Crystals of space group C2/m that contain oxygen: density, mean nearest-neighbour distance and band gap

We calculated the density, mean nearest-neighbour distance and band gap of 10 crystals of space group C2/m that contain oxygen with PBEsol, using Quantum ESPRESSO 7.5. The table collects the results. The mean atomic mass is read off the formula. It is not an output of the calculations.

```
crystal	density (g/cm³)	mean nearest-neighbour distance (Å)	mean atomic mass (u)	band gap (eV)
Ca3V2O8	3.49	1.8372	26.9	3.41
V2Zn2O7	4.34	1.7668	31.3	1.94
Ti5NbO12	4.57	1.9442	29.1	0.00
TlCu2Se2O10	4.83	1.7748	43.3	0.00
Rb2WO4	4.95	2.0770	59.8	4.60
ZrW2O8	5.35	1.8245	53.4	3.06
LiAg7O4	6.89	1.9758	68.8	0.51
Mn3Hg2O8	7.67	1.9299	53.4	0.50
LaAlAu2O4	8.77	1.9975	78.0	1.21
TiIr3O8	9.86	1.9586	62.7	0.00
```

The mean nearest-neighbour distance ranges from 1.7668 Å for V2Zn2O7 up to 2.0770 Å for Rb2WO4. Crystals with a higher mean atomic mass mostly have a larger mean nearest-neighbour distance too. Compare ZrW2O8 and Ti5NbO12. The mean atomic mass of ZrW2O8 is higher, 53.4 u against 29.1 u, but its mean nearest-neighbour distance is smaller: 1.8245 Å against 1.9442 Å.